The table below lists volume per atom, density of states near the Fermi level and formation energy for 12 crystals that contain platinum. All values were calculated with PBEsol in VASP.

<table>
<tr><th>crystal</th><th>structure</th><th>volume per atom (Å³)</th><th>DOS within 0.2 eV of the Fermi level (states/eV per atom)</th><th>formation energy (eV/atom)</th></tr>
<tr><td>FePtB2</td><td>Imma</td><td>9.153</td><td>0.5</td><td>-0.162</td></tr>
<tr><td>PtRu3Si3Ge</td><td>Pm</td><td>13.916</td><td>0.5</td><td>-0.586</td></tr>
<tr><td>MnCo2Ni4Pt</td><td>Pmm2</td><td>11.189</td><td>1.5</td><td>-0.017</td></tr>
<tr><td>PtS2</td><td>Pnnm</td><td>17.517</td><td>0.4</td><td>-0.228</td></tr>
<tr><td>MgPtSb</td><td>half-Heusler</td><td>20.572</td><td>0.4</td><td>-0.705</td></tr>
<tr><td>Pt2Sn3</td><td>P6_3/mmc</td><td>21.355</td><td>0.3</td><td>-0.536</td></tr>
<tr><td>Fe2CoPt</td><td>Pmmm</td><td>12.174</td><td>1.1</td><td>-0.059</td></tr>
<tr><td>Ni2PtSi4</td><td>R-3m</td><td>13.500</td><td>0.3</td><td>-0.566</td></tr>
<tr><td>SrPtSb</td><td>P-6m2</td><td>26.171</td><td>0.5</td><td>-0.931</td></tr>
<tr><td>Pt3W2Ge</td><td>Cm</td><td>15.017</td><td>0.6</td><td>-0.128</td></tr>
<tr><td>Ni3Pt3Si2Ge</td><td>I-4m2</td><td>14.196</td><td>0.3</td><td>-0.504</td></tr>
<tr><td>PdPtSi</td><td>C2/m</td><td>15.195</td><td>0.3</td><td>-0.721</td></tr>
</table>

- Crystals with a higher formation energy mostly have a smaller volume per atom. It is a tendency, not a strict rule.
- Compare PtS2 with PtRu3Si3Ge. PtS2 has the higher formation energy of the two, -0.228 eV/atom against -0.586 eV/atom. Its volume per atom is still larger, 17.517 Å³ against 13.916 Å³.
- The formation energy of MnCo2Ni4Pt is the highest here, -0.017 eV/atom. The formation energy of SrPtSb is the lowest, -0.931 eV/atom.